**Computed minimum direct gap and formation energy of selected crystals that contain silicon**

Using VASP 6.6.1 with HSE06, the minimum direct gap and formation energy of 15 crystals that contain silicon were calculated, and they are listed in the following table.

| crystal | structure | minimum direct gap (eV) | formation energy (eV/atom) |
|---|---|---|---|
| Si3GeC2 | Cmc2_1 | 2.2 | 0.07 |
| CuAgHgSiTe4 | I-4 | 0.7 | -0.22 |
| ZnSiAs2 | I-42d | 1.8 | -0.29 |
| CdCuAgSiTe4 | I-4 | 1.2 | -0.29 |
| ZnSiN2 | R-3m | 4.4 | -0.45 |
| CdSiN2 | Pna2_1 | 3.4 | -0.65 |
| AlSiCN | P3m1 | 5.4 | -0.90 |
| Al3Si5N9O | Pbcm | 3.0 | -1.19 |
| SiGeN2O | Cc | 5.6 | -1.23 |
| Y3Si5N9O | Pbcm | 4.4 | -1.72 |
| Si2Bi2O7 | Fd-3m | 4.6 | -1.86 |
| CdSiO3 | R-3 | 4.3 | -2.10 |
| SiGeO4 | P2_1 | 5.9 | -2.36 |
| Mg2SiGeO6 | C2/m | 5.7 | -2.41 |
| Zr2TiSiO8 | Cmm2 | 3.9 | -3.21 |

- The formation energy of Si3GeC2, 0.07 eV/atom, is the highest value in the table, and that of Zr2TiSiO8, -3.21 eV/atom, is the lowest.
- As a tendency, the formation energy decreases as the minimum direct gap increases, so crystals with a larger minimum direct gap mostly show a lower formation energy.
- An exception is SiGeN2O, whose minimum direct gap of 5.6 eV is larger than that of Zr2TiSiO8 (3.9 eV), while its formation energy, -1.23 eV/atom, is higher than that of Zr2TiSiO8, -3.21 eV/atom.
- Another exception is found for AlSiCN. With 5.4 eV, its minimum direct gap is larger than the 4.3 eV of CdSiO3, but its formation energy (-0.90 eV/atom) is higher than that of CdSiO3 (-2.10 eV/atom).
- Taking the 8 crystals that contain oxygen separately, their mean formation energy is -2.01 eV/atom, compared with -0.39 eV/atom for the remaining crystals.

These calculations do not show whether all of these crystals can be made, and some of them exist only on paper.